Calculated density, volume per atom and band gap for crystals of space group R3 that contain antimony

For 11 crystals of space group R3 that contain antimony, the density, volume per atom and band gap were calculated at the PBEsol level in Quantum ESPRESSO 7.5. The results are tabulated below. No calculation was needed for the mean atomic mass, which followed from the formula.

| crystal | density (g/cm³) | mean atomic mass (u) | volume per atom (Å³) | band gap (eV) |
|---|---|---|---|---|
| Li7SbO6 | 3.424 | 19 | 9.2 | 3.701 |
| Li2SbAsO6 | 4.854 | 31 | 10.5 | 3.197 |
| Li2NbSbO6 | 4.792 | 32 | 11.2 | 3.012 |
| Li2TaSbO6 | 6.566 | 41 | 10.4 | 3.128 |
| BaSrScSbO6 | 6.055 | 49 | 13.4 | 3.632 |
| CdSbO3 | 6.933 | 56 | 13.5 | 1.244 |
| Ga3SbN2 | 5.677 | 60 | 17.5 | 0.000 |
| Cd2BiSbO6 | 7.919 | 65 | 13.7 | 1.642 |
| Zr3Nb3SnSb | 8.345 | 99 | 19.7 | 0.000 |
| InAu4Sb | 14.421 | 171 | 19.7 | 0.000 |
| Pt4Bi7Sb | 13.087 | 197 | 25.0 | 0.000 |

The mean band gap was 2.794 eV among the 7 crystals that contain oxygen and 0.000 eV among the rest. Crystals with a larger band gap generally had a smaller volume per atom. Against the tendency, BaSrScSbO6 shows a larger band gap than Li2TaSbO6 (3.632 eV vs. 3.128 eV), while its volume per atom is larger (13.4 Å³ vs. 10.4 Å³).

It was taken into account that PBEsol usually gives band gaps below the measured values.